Films that contain aluminium, calculated minimum direct gap, electron affinity and ionisation energy

Below are the calculated minimum direct gap, electron affinity and ionisation energy of 12 films that contain aluminium. All values were obtained with LDA in GPAW 26.7.0. The crystal structures had been relaxed beforehand with r2SCAN.

| crystal | crystal structure | film | minimum direct gap (eV) | electron affinity (eV) | ionisation energy (eV) |
|---|---|---|---|---|---|
| Al2GaN3(11-20) | P-3m1 | 8.7 Å | 0.60 | 4.4 | 5.0 |
| AlN(001) | rock salt | 6.1 Å | 3.32 | 1.8 | 5.2 |
| Al3BiSbAs(11-20) | P3m1 | 4.3 Å | 1.73 | 3.6 | 5.2 |
| GaAlAs2(11-20) | P3m1 | 16.0 Å | 1.14 | 4.1 | 5.2 |
| AlGa2As3(100) | Imm2 | 8.0 Å | 1.23 | 4.3 | 5.3 |
| AlGa4As5(11-20) | R3m | 4.0 Å | 1.89 | 3.7 | 5.4 |
| Ga3AlAs4(11-20) | P3m1 | 6.0 Å | 0.93 | 4.6 | 5.5 |
| AlAs(001) | Pa-3 | 10.4 Å | 1.41 | 4.3 | 5.6 |
| AlGa2P3(100) | C2 | 11.6 Å | 1.15 | 4.5 | 5.6 |
| Al2AsP(11-20) | R3m | 5.9 Å | 0.35 | 5.3 | 5.6 |
| AlGaInP3(010) | Cm | 5.9 Å | 0.78 | 5.1 | 5.7 |
| AlP(11-20) | wurtzite | 7.7 Å | 1.89 | 4.1 | 6.0 |

The minimum direct gap is mostly smaller where the electron affinity is larger, though not in every case. The tendency does not hold for AlGa2As3(100) and GaAlAs2(11-20). Although AlGa2As3(100) has the larger electron affinity, 4.3 eV compared with 4.1 eV, its minimum direct gap of 1.23 eV is larger than the 1.14 eV of GaAlAs2(11-20). At 5.3 eV, the electron affinity of Al2AsP(11-20) is the largest in the set. That of AlN(001), 1.8 eV, is the smallest.